Crystals that contain oxygen: minimum direct gaps

Calculations with PBE in SIESTA 5.4.2 gave the minimum direct gaps listed here. The table holds 9 crystals that contain oxygen. Note on the mass column: it is taken from the formula, not from the calculations.

```
crystal    structure  mean atomic mass (u)  minimum direct gap (eV)
LiSiBO4          I-4                 15.69                      6.9
BiVO4           Pbcn                 53.99                      2.6
Mg6ZnCdO8     P4/mmm                 28.23                      2.9
SrPbO2        P4/mmm                 81.70                      0.4
SnPb2O4     P4_2/mbc                 85.30                      2.0
ZrGeO4         P-4m2                 37.98                      0.9
In2WO6      P4_2/mnm                 56.61                      1.3
MgTa2O6     P4_2/mnm                 53.58                      2.8
BiPO4           Pbcn                 50.66                      3.2
```

As a rule, a larger minimum direct gap comes with a lower mean atomic mass. The rule is not strict. BiVO4 and ZrGeO4 are one exception. The minimum direct gap of BiVO4 is larger (2.6 eV against 0.9 eV). But its mean atomic mass is higher (53.99 u against 37.98 u). LiSiBO4 has the largest minimum direct gap, at 6.9 eV. SrPbO2 has the smallest, at 0.4 eV.